Computed minimum direct gap, electron affinity and ionisation energy across films that contain lithium

Using VASP 6.6.1 with r2SCAN, we computed the minimum direct gap, electron affinity and ionisation energy for a set of 10 films that contain lithium, listed in the table that follows. The geometries used here come from an earlier relaxation with PBEsol.

```
crystal            crystal structure                    film  minimum direct gap (eV)  electron affinity (eV)  ionisation energy (eV)
LiAgCl2(11-20)                   R3m                   8.0 Å                     3.33                     3.5                    6.78
Li3Al3Br2F10(110)                  –  9 Å, Br at the surface                     5.29                     2.4                    7.72
LiInO2(001)                 I4_1/amd                   9.3 Å                     2.23                     3.7                    5.35
Li2ZrN2(10-11)                 P-3m1                   7.5 Å                     1.63                     2.1                    3.43
Li2S(110)               antifluorite                  16.0 Å                     4.00                     1.7                    5.67
LiAlF4(110)                        –   9 Å, F at the surface                     7.58                     2.6                   10.14
Li3Al3H2F10(110)                   –   9 Å, H at the surface                     6.58                     1.6                    7.96
LiInTe2(11-20)                  P3m1                  11.3 Å                     1.33                     4.3                    5.61
Li2CO3(001)                     C2/c                   5.6 Å                     5.84                     0.6                    6.39
Li3LaBi2(10-10)                P-3m1                  16.2 Å                     0.40                     3.5                    3.85
```

Sorting the table by ionisation energy shows that the minimum direct gap mostly increases along with it, in the sense that a higher ionisation energy tends to go with a larger minimum direct gap. An exception to this trend shows up with LiAgCl2(11-20) and Li2S(110). Although LiAgCl2(11-20) has the higher ionisation energy of the two (6.78 eV against 5.67 eV), its minimum direct gap is smaller, at 3.33 eV against 4.00 eV. At the top of the range, the minimum direct gap of LiAlF4(110) is largest, at 7.58 eV. At the bottom sits Li3LaBi2(10-10), with 0.40 eV.